# Calculated change in volume per atom and distance to the site's neighbours of point defects in crystals that contain aluminium

We calculate the change in volume per atom and distance to the site's neighbours of 8 point defects in crystals that contain aluminium. We use PET-OMAD-S and run the calculations in UPET 0.3.1. The table below shows the results.

| crystal | crystal structure | defect | change in volume (%) | mean distance to neighbours (Å) |
|---|---|---|---|---|
| Al5B2P7 | Imm2 | In-doped, cell of 28 atoms | 1.445 | 2.495 |
| Zn2Al5 | C2/m | Sn-doped, +1.5% biaxial strain in the (001) plane, cell of 35 atoms | 1.179 | 2.956 |
| Al2GaP3 | Cm | Sn-doped, cell of 24 atoms | 1.668 | 2.503 |
| Al4Ni2AgRu | P4/mmm | Li-doped, cell of 32 atoms | -1.132 | 2.547 |
| Al2GaBSb4 | P3m1 | Ge-doped, cell of 32 atoms | 0.101 | 2.639 |
| Al5GaAs3P3 | P3m1 | 8.33% S | -0.659 | 2.449 |
| Ti3AlC2 | P6_3/mmc | 5.56% Mo | -0.490 | 2.072 |
| Al2In3As2P3 | Cm | 11.1% Si | 0.609 | 2.532 |

In this table the change in volume per atom and the distance to the site's neighbours show no clear relation. Sn-doped Al2GaP3 has the largest change in volume per atom in the table, at 1.668 %. Li-doped Al4Ni2AgRu has the smallest, at -1.132 %.